The following table gives calculated values for 16 films that contain hafnium: the work function and surface energy, obtained with PBEsol in GPAW.

| crystal | crystal structure | film | work function (eV) | surface energy (J/m²) |
|---|---|---|---|---|
| HfPtSi(010) | Pnma | 7.7 Å | 4.62 | 2.6 |
| ScHfCu2(110) | P4/mmm | 4.5 Å | 3.71 | 1.7 |
| HfC(001) | rock salt | 7.0 Å | 3.94 | 2.0 |
| Hf3AlN(110) | Cmcm | 6.3 Å | 3.58 | 2.4 |
| ZrHfZn(110) | I4mm | 6.8 Å | 4.17 | 1.9 |
| ZrHfTiN3(010) | Imm2 | 4.4 Å | 2.69 | 1.6 |
| HfNiSi(110) | half-Heusler | 6.1 Å | 4.16 | 2.5 |
| HfH2(100) | I4/mmm | 8.7 Å | 3.21 | 2.2 |
| Hf4CdPt(100) | C2/m | 22.6 Å | 4.15 | 2.7 |
| HfGeTe(100) | P4/nmm | 7.7 Å | 4.41 | 1.3 |
| HfTiN2(11-20) | P-6m2 | 6.1 Å | 3.82 | 2.9 |
| ZrHfAl6(100) | I4mm | 9.9 Å | 4.32 | 1.9 |
| HfSi(100) | Pnma | 17.1 Å | 2.84 | 2.7 |
| Hf2TiN3(001) | Immm | 14.0 Å | 3.57 | 3.1 |
| HfCo(110) | CsCl type | 6.6 Å | 4.14 | 1.9 |
| ZrHfC2(110) | P4/mmm | 4.6 Å | 3.12 | 2.0 |

In this table, the work function and the surface energy show no clear relation to each other. ZrHfZn(110) and Hf4CdPt(100) almost share a work function (4.17 eV, 4.15 eV), while their surface energy values, 1.9 J/m² and 2.7 J/m², lie clearly apart.